This table gives calculated values of the outward shift of the neighbours, density of states near the Fermi level and maximum shift of a host atom for 6 point defects in crystals that contain silicon, obtained with r2SCAN in GPAW.

```
crystal  crystal structure                                                defect  mean outward shift of neighbours (Å)  DOS within 0.4 eV of the Fermi level (states/eV per atom)  max. shift of a host atom (Å)
TiCoSi               P-62m  Si vacancy (next to 3 Co and 6 Ti), cell of 26 atoms                                -0.118                                                      0.589                           0.23
TiSi                  Pnma                   Ti-on-Si antisite, cell of 32 atoms                                 0.052                                                      0.502                           0.21
FePdSi4               R-3m                          Fe vacancy, cell of 23 atoms                                -0.075                                                      0.343                           0.54
NaAlSi              P4/nmm                          Na vacancy, cell of 23 atoms                                -0.052                                                      0.181                           0.13
Si4GeC3               Amm2     Ge-on-Si antisite (next to 2 C), cell of 32 atoms                                 0.060                                                      0.096                           0.08
Si7C                 P-43m                    Si-on-C antisite, cell of 32 atoms                                 0.349                                                      0.029                           0.35
```

In most of the table, where the outward shift of the neighbours is larger, the density of states near the Fermi level is lower. Compare the Ti-on-Si antisite in TiSi (outward shift of the neighbours 0.052 Å, density of states near the Fermi level 0.502 states/eV per atom) with the Fe vacancy in FePdSi4 (outward shift of the neighbours -0.075 Å, density of states near the Fermi level 0.343 states/eV per atom). The outward shift of the neighbours is larger for the Ti-on-Si antisite in TiSi, but the density of states near the Fermi level is higher, contrary to the tendency. The density of states near the Fermi level is highest for the Si vacancy in TiCoSi (0.589 states/eV per atom) and lowest for the Si-on-C antisite in Si7C (0.029 states/eV per atom).